Crystals that contain indium: elastic constant C44, Young's modulus and longitudinal speed of sound

PET-OMAD-S calculations in UPET give the elastic constant C44, Young's modulus and longitudinal speed of sound of the 10 crystals that contain indium listed here.

| crystal | C44 (GPa) | Young's modulus (GPa) | longitudinal speed of sound (km/s) |
|---|---|---|---|
| In2Se3 (R-3c) | 12.4 | 47 | 3.77 |
| InAs (rock salt) | 13.5 | 70 | 3.86 |
| InAg (P6/mmm) | 16.5 | 60 | 3.39 |
| In8As4PN3 (R3m) | 20.4 | 66 | 4.15 |
| Al3InSb4 (R3m) | 22.5 | 67 | 4.24 |
| NaInSe2 (R-3m) | 22.7 | 58 | 3.72 |
| GaIn4As3N8 (P3m1) | 30.6 | 72 | 5.04 |
| Al2GaInP4 (P-42m) | 49.7 | 98 | 6.04 |
| In4PN3 (P-43m) | 51.1 | 103 | 5.04 |
| Sc8AlInN10 (R-3m) | 122.1 | 333 | 8.82 |

The Young's modulus is highest for Sc8AlInN10 and lowest for In2Se3, at 333 GPa and 47 GPa. A higher Young's modulus tends to go with a higher longitudinal speed of sound. Exceptions exist. For InAg, the Young's modulus is 60 GPa and the longitudinal speed of sound 3.39 km/s, for In2Se3 they are 47 GPa and 3.77 km/s, so the Young's modulus of InAg is higher while its longitudinal speed of sound is lower. The mean Young's modulus is 166 GPa among the 3 crystals that contain aluminium and 68 GPa among the rest.